We computed the birefringence and density of 13 crystals that contain carbon with PBEsol in VASP. The values are listed below.

```
crystal,structure,"birefringence, extraordinary less ordinary index",density (g/cm³)
LiAlC2O6,R-3,-0.2223,2.94
SiGe3C4,P-43m,0.0000,5.32
Si2SnC3,P6_3mc,0.1095,4.82
BaCO3,R-3c,-0.1611,3.93
KAlC2O6,R-3,-0.1938,2.71
NaPCO,R3m,0.3401,1.64
K2SrC2O6,R-3m,-0.1630,2.91
TiCO4,F-43m,0.0000,2.10
ZnSiCS,P3m1,0.2678,4.13
Al2CO,I-42d,-0.0411,3.03
Si3SnC4,P-43m,0.0000,4.49
LiAlC,P6_3/mmc,0.5031,2.18
CaCN2,I-42d,0.3438,1.75
```

Among the crystals in the table, LiAlC has the highest birefringence (0.5031) and LiAlC2O6 has the lowest birefringence (-0.2223). In this table, the birefringence and the density show no clear relation to each other. The 7 crystals that contain oxygen have a mean birefringence of -0.0630, compared with 0.2040 for the remaining crystals.